Computed formation energy and minimum direct gap of crystals that contain scandium

Calculations with VASP at the r2SCAN level supply the formation energy and minimum direct gap of the 19 crystals that contain scandium assembled in the table. The column of mean atomic masses derives from the formulas and not from the calculations.

| crystal | formation energy (eV/atom) | mean atomic mass (u) | minimum direct gap (eV) |
|---|---|---|---|
| ScAl2BN4 (P3m1) | -1.26 | 20.72 | 2.748 |
| ScAl3N4 (Pm-3m) | -1.51 | 22.74 | 2.584 |
| Sc2O3 (Pna2_1) | -3.79 | 27.58 | 4.803 |
| ScAlGa2N4 (Cmmm) | -0.99 | 33.43 | 0.997 |
| Ca2ScSbO6 (P4/mmm) | -2.81 | 34.29 | 2.223 |
| Sc2Zr2O7 (Fd-3m) | -3.59 | 34.94 | 2.377 |
| Mg2ScCuS4 (I-42m) | -1.48 | 35.67 | 2.394 |
| YScO3 (P6_3/mmc) | -3.88 | 36.37 | 3.697 |
| YScO3 (Imma) | -3.83 | 36.37 | 4.162 |
| KScS2 (R-3m) | -2.04 | 37.04 | 2.868 |
| LaScB2S6 (R-3) | -1.36 | 39.78 | 2.421 |
| CaSc2HfO6 (P4/mmm) | -3.07 | 40.45 | 2.068 |
| Sc2TaNbO8 (P2) | -3.46 | 40.98 | 4.155 |
| Sc3In4BN8 (P3m1) | -0.68 | 44.81 | 0.657 |
| YSc2In2N5 (Imm2) | -1.22 | 47.85 | 1.423 |
| BaScNbSnO6 (R3m) | -2.96 | 48.99 | 2.591 |
| Na3ScI4F2 (I4/mmm) | -2.11 | 65.95 | 3.104 |
| ScAuS2 (R-3m) | -1.41 | 76.51 | 2.221 |
| Sc2Ge2Te4Se (Cm) | -0.83 | 91.62 | 1.175 |

In most of these crystals a higher formation energy is matched by a smaller minimum direct gap, although this holds as a tendency rather than a rule. One pair that goes against it is ScAl2BN4 and CaSc2HfO6. Although ScAl2BN4 has the higher formation energy, -1.26 eV/atom compared with -3.07 eV/atom, its minimum direct gap of 2.748 eV is larger than the 2.068 eV of CaSc2HfO6. At one end of the range of minimum direct gaps stands Sc2O3 with 4.803 eV, at the other Sc3In4BN8 with 0.657 eV. The 8 crystals that contain oxygen have a mean minimum direct gap of 3.260 eV, compared with 2.054 eV for the remainder.